Calculated lattice parameters a (method r2SCAN, code VASP 6.6.1) are tabulated for 8 crystals of space group Im-3m that contain gallium. Mean atomic masses are taken from the chemical formula, not calculated.

| crystal | a (Å) | mean atomic mass (u) |
|---|---|---|
| Ga4FeIr3 | 5.984 | 113.9 |
| Ga4Co3Ir | 5.825 | 81.0 |
| Ga7Pd3 | 8.780 | 80.7 |
| Ga4NiIr3 | 6.008 | 114.3 |
| MnGa4Ir3 | 6.064 | 113.8 |
| Ga4CoIr3 | 6.003 | 114.3 |
| MnGa4 | 5.548 | 66.8 |
| Ga7Pt3 | 8.798 | 107.3 |

Ga7Pt3 has the largest lattice parameter a in the table (8.798 Å), and MnGa4 has the smallest lattice parameter a (5.548 Å). In this set, knowing the mean atomic mass gives no useful indication of the lattice parameter a. For Ga4Co3Ir and Ga7Pd3 the mean atomic mass nearly matches (81.0 u, 80.7 u), while the lattice parameter a clearly does not (5.825 Å, 8.780 Å).